### Table of density of states at the Fermi level, work function and energy above the bulk for sheets that contain selenium

Using PBE+D3(BJ) as implemented in VASP, the density of states at the Fermi level, work function and energy above the bulk of 6 sheets that contain selenium were calculated. The results are shown below.

| crystal | form | DOS at the Fermi level (states/eV per atom) | work function (eV) | energy above the bulk (J/m²) |
|---|---|---|---|---|
| NbSnSeS3 | 2 layers | 0.473 | 5.509 | 0.42 |
| Ta2PdSe6 | 2 layers | 0.188 | 5.110 | 0.56 |
| ZrTiSe4 | 2 layers | 0.155 | 5.339 | 0.53 |
| PtSe2 | 4 layers | 0.197 | 4.747 | 0.72 |
| NbFeSe4 | single layer | 0.279 | 4.719 | 0.51 |
| TaSnSe4 | 4 layers | 0.459 | 5.298 | 0.48 |

In general, the density of states at the Fermi level tends to be lower where the energy above the bulk is higher, though not in every case. PtSe2 goes against this trend. Its energy above the bulk is higher than that of ZrTiSe4, 0.72 J/m² against 0.53 J/m². Yet its density of states at the Fermi level is higher, 0.197 states/eV per atom against 0.155 states/eV per atom. NbSnSeS3 shows the highest density of states at the Fermi level in the table (0.473 states/eV per atom), while the lowest belongs to ZrTiSe4 (0.155 states/eV per atom).